Calculations with rev-vdW-DF2, run in CP2K, provide the density of states near the Fermi level and work function of the 13 films with (110) faces listed below. The underlying structures are those obtained from an earlier relaxation with PBE.

| crystal | crystal structure | film | DOS within 0.2 eV of the Fermi level (states/eV per atom) | work function (eV) |
|---|---|---|---|---|
| PdPt(110) | I4_1/amd | 7.0 Å | 2.026 | 5.1 |
| Al2CuIr(110) | Cmme | 4.3 Å | 0.585 | 4.9 |
| TaNbTc2(110) | – | 9 Å, Ta at the surface | 0.812 | 4.9 |
| TiTa(110) | CsCl type | 11.6 Å | 1.821 | 4.8 |
| ReMoTe2S2(110) | Imm2 | 5.1 Å | 0.414 | 4.8 |
| TiTaNb2Tc4(110) | – | 9 Å, Ti at the surface | 0.861 | 4.7 |
| TiNbSi4(110) | F222 | 8.4 Å | 0.464 | 4.5 |
| HfTiSi4(110) | F222 | 8.5 Å | 0.614 | 4.4 |
| MgAlAg2(110) | Heusler | 4.6 Å | 0.292 | 4.3 |
| Mg2ZnPd(110) | Heusler | 6.9 Å | 0.422 | 4.1 |
| LiGa2Pd(110) | Heusler | 8.8 Å | 0.358 | 3.8 |
| TiNb2CN2(110) | I4mm | 8.8 Å | 0.499 | 3.6 |
| NaLi2Ga2AgH4(110) | – | 8 Å, Ag at the surface | 0.077 | 3.6 |

Those 3 crystals in the table that contain tantalum average 4.8 eV in work function, while the others average 4.3 eV. As a rule, those crystals whose density of states near the Fermi level is higher also have a work function that is larger.

Not every crystal fits. HfTiSi4(110) has a higher density of states near the Fermi level than ReMoTe2S2(110) (0.614 states/eV per atom against 0.414 states/eV per atom), but a smaller work function (4.4 eV against 4.8 eV). The same irregularity appears in the comparison of TiNb2CN2(110) with MgAlAg2(110), where TiNb2CN2(110) combines the higher density of states near the Fermi level (0.499 states/eV per atom, against 0.292 states/eV per atom) with a work function that is smaller (3.6 eV, against 4.3 eV).